We calculated the band gaps of 15 crystals that contain nitrogen at the AM05 level with ABINIT. The values are listed in the table below. Prior to these calculations, the geometries were optimised with PBEsol. The mean atomic mass listed in the table is not a calculated quantity but follows directly from the chemical formula.

| crystal | structure | mean atomic mass (u) | band gap (eV) |
|---|---|---|---|
| ZrN | NiAs type | 52.6 | 0.0 |
| WMoN2 | P-3m1 | 77.0 | 0.0 |
| NaNO2 | Imm2 | 17.2 | 2.4 |
| Al3InN4 | I4/mmm | 31.5 | 2.2 |
| SrMg2N2 | P-3m1 | 32.8 | 1.9 |
| AlIn3N4 | P3m1 | 53.4 | 0.3 |
| GaInN2 | R3m | 53.1 | 0.3 |
| InBN2 | P-4m2 | 38.4 | 0.9 |
| Ga3AlN4 | P-43m | 36.5 | 2.4 |
| Ga3AlN4 | Pm | 36.5 | 2.4 |
| YSc4InN6 | Cm | 39.0 | 0.5 |
| Sc4AlInN6 | Cm | 33.8 | 0.8 |
| TiNbN2 | P4/mmm | 42.2 | 0.0 |
| Y3AlN4 | P3m1 | 43.7 | 1.6 |
| VWN2 | P-3m1 | 65.7 | 0.0 |

In most cases, a crystal whose mean atomic mass is higher has a band gap that is smaller. AlIn3N4 and TiNbN2 depart from this trend: AlIn3N4 has the higher mean atomic mass (53.4 u against 42.2 u), yet its band gap is larger (0.3 eV against 0.0 eV). A mean band gap of 1.6 eV is found for the 6 crystals that contain aluminium, and a mean of 0.7 eV for all others.